The density and mean nearest-neighbour distance of 13 crystals that contain titanium follow. They were calculated with SevenNet, using SevenNet-l3i5. The mass column needs no calculation. The formula fixes it.

```
crystal      structure  mean atomic mass (u)  density (g/cm³)  mean nearest-neighbour distance (Å)
TiNbS4            Cmmm                    45            3.667                               2.4197
TiSi3O8           C2/m                    22            4.189                               1.7926
TiV3Pd4Si4          Pm                    62            7.128                               2.4440
Hf2Ti3Mo3N8         Pm                    56            8.665                               2.1062
Hf2TiNbN4        I-4m2                    69           10.375                               2.2141
Zr2TiN2O        I4/mmm                    46            6.612                               2.2246
Ti2GaC        P6_3/mmc                    44            5.349                               2.2961
TiCu7            Fm-3m                    62            8.185                               2.6046
TiTaO4            Cmmm                    49            7.065                               2.0184
TiAl2PbO6          R32                    41            6.410                               1.9255
TiFeO3             R-3                    30            4.616                               1.9289
TiMoGe2          P-6m2                    72            7.382                               2.6367
Sr2ZrTiO6         Amm2                    41            4.926                               2.0790
```

The largest mean nearest-neighbour distance belongs to TiMoGe2, at 2.6367 Å. The smallest mean nearest-neighbour distance belongs to TiSi3O8, at 1.7926 Å. As a rule, the mean nearest-neighbour distance is larger where the mean atomic mass is higher. The rule is not strict. An exception: Hf2Ti3Mo3N8 has a higher mean atomic mass than TiNbS4 (56 u against 45 u). Its mean nearest-neighbour distance is smaller all the same (2.1062 Å against 2.4197 Å). Not every crystal here has been made. Calculations of this kind cannot tell which ones can be.